Here we look at 17 crystals of space group Pm. For each one, the shear modulus and minimum optical phonon frequency were computed with PET-OMat-S, using UPET, and the results are collected in the table.

```
crystal       shear modulus (GPa)  min. optical phonon at Γ (cm⁻¹)
HfTi7Si8                       92                              120
NbMo3Si3Ge                     75                               99
Fe3OsB4                       108                              134
TiCo2PtSi4                     57                              113
Hf2Ti2VSi3                     64                              101
Co6NiCu                        85                               91
In5Cu3                          9                               32
Ti2Mo2Si3Ge                    70                               83
Zn2Hg4Te3Se3                   15                               15
Ni2PtSi2Ge                     51                               65
HfNb3Si4                      103                              133
Nb3IrSi4                       57                               65
ZrSiC2                        125                               97
CsBaSb4                        10                               36
MnCoTe2S2                      62                              108
Ta3NiSi4                       66                               95
NiPd2PtSi4                     59                               75
```

The highest minimum optical phonon frequency belongs to Fe3OsB4 (134 cm⁻¹), the lowest to Zn2Hg4Te3Se3 (15 cm⁻¹). In this table, minimum optical phonon frequency and shear modulus tend to move in the same direction, with a higher minimum optical phonon frequency in most cases pairing with a higher shear modulus. TiCo2PtSi4 and Co6NiCu run against this tendency. TiCo2PtSi4 has the higher minimum optical phonon frequency of the two (113 cm⁻¹ and 91 cm⁻¹), while its shear modulus is lower (57 GPa and 85 GPa). We can also point to HfTi7Si8 and ZrSiC2 as an exception. The values of minimum optical phonon frequency are 120 cm⁻¹ and 97 cm⁻¹, so HfTi7Si8 has the higher minimum optical phonon frequency. Its shear modulus, though, is lower than that of ZrSiC2, with 92 GPa against 125 GPa. Splitting the table helps here. Crystals that contain hafnium, 3 in all, average 118 cm⁻¹ in minimum optical phonon frequency, and the rest average 79 cm⁻¹.